### Crystals with the rock-salt structure and their calculated density and volume per atom

For 6 crystals with the rock-salt structure, the density and volume per atom given below were obtained from GFN1-xTB calculations performed in tblite 0.8.0. The mean atomic mass is not a result of the calculations but follows directly from the chemical formula.

```
crystal,mean atomic mass (u),density (g/cm³),volume per atom (Å³)
SiGe,50.36,4.6,18.373
CoSi,43.51,5.5,13.053
VC,31.48,6.0,8.760
InP,72.90,6.0,20.073
AgBr,93.89,6.2,25.133
VN,32.47,6.5,8.328
```

The smallest volume per atom in the table is that of VN (8.328 Å³), and the largest volume per atom is that of AgBr (25.133 Å³). Crystals with a higher mean atomic mass tend to have a larger volume per atom. VN and VC depart from this tendency. VN has the higher mean atomic mass (32.47 u against 31.48 u), yet its volume per atom (8.328 Å³) is smaller than that of VC (8.760 Å³).